Crystals of space group Pm that contain carbon: mean nearest-neighbour distance, effective electron mass and band gap

What follows is a table of mean nearest-neighbour distance, effective electron mass and band gap for 6 crystals of space group Pm that contain carbon, computed with PBE in VASP.

| crystal | mean nearest-neighbour distance (Å) | electron mass (mₑ) | band gap (eV) |
|---|---|---|---|
| Sr2CaMgC4O12 | 1.52 | 1.8 | 4.472 |
| HfSiC2 | 1.97 | 0.8 | 0.357 |
| LiAgCO3 | 1.54 | 0.7 | 1.539 |
| Si7SnC8 | 1.90 | 0.4 | 1.502 |
| GeSn2C3N8 | 1.60 | 0.2 | 0.661 |
| Si2GeSn2CN8 | 1.72 | 0.3 | 1.046 |

On the whole, the band gap goes down as the mean nearest-neighbour distance goes up: where the mean nearest-neighbour distance is larger, the band gap is mostly smaller. The tendency does not hold for Si7SnC8 and GeSn2C3N8. Although Si7SnC8 has a larger mean nearest-neighbour distance (1.90 Å against 1.60 Å), its band gap (1.502 eV) is larger than that of GeSn2C3N8 (0.661 eV).